# Calculated gap between filled and empty levels and maximum atomic spin moment of point defects in crystals that contain silver

Using PBEsol as implemented in SIESTA, we computed the gap between filled and empty levels and maximum atomic spin moment of 7 point defects in crystals that contain silver. The table below summarizes these values. The crystal structures used here had been relaxed beforehand with a different method, r2SCAN.

```json
[
  {"crystal": "AlAgSiO4", "crystal structure": "I-4", "defect": "B-doped, cell of 35 atoms", "gap between filled and empty levels (eV)": 0.00, "max. spin moment of an atom (μB)": 0.130},
  {"crystal": "Na4AgCl5", "crystal structure": "Immm", "defect": "Se-doped, cell of 30 atoms", "gap between filled and empty levels (eV)": 0.07, "max. spin moment of an atom (μB)": 0.348},
  {"crystal": "InAgGeSe4", "crystal structure": "I-4", "defect": "In vacancy, cell of 34 atoms", "gap between filled and empty levels (eV)": 0.23, "max. spin moment of an atom (μB)": 0.392},
  {"crystal": "Ag2O3", "crystal structure": "Fdd2", "defect": "Pd-doped, cell of 30 atoms", "gap between filled and empty levels (eV)": 0.02, "max. spin moment of an atom (μB)": 0.398},
  {"crystal": "InAgS2", "crystal structure": "I-42d", "defect": "Pt-doped, cell of 32 atoms", "gap between filled and empty levels (eV)": 0.00, "max. spin moment of an atom (μB)": 0.497},
  {"crystal": "TaCr3Ag2S8", "crystal structure": "R-3m", "defect": "Cr vacancy, cell of 27 atoms", "gap between filled and empty levels (eV)": 0.00, "max. spin moment of an atom (μB)": 2.997},
  {"crystal": "CrAgSe2", "crystal structure": "R3m", "defect": "Cu-doped, cell of 28 atoms", "gap between filled and empty levels (eV)": 0.21, "max. spin moment of an atom (μB)": 3.019}
]
```

Sorting the crystals by gap between filled and empty levels brings no visible order to their maximum atomic spin moment. The largest maximum atomic spin moment in the table belongs to Cu-doped CrAgSe2 (3.019 μB), and the smallest belongs to B-doped AlAgSiO4 (0.130 μB).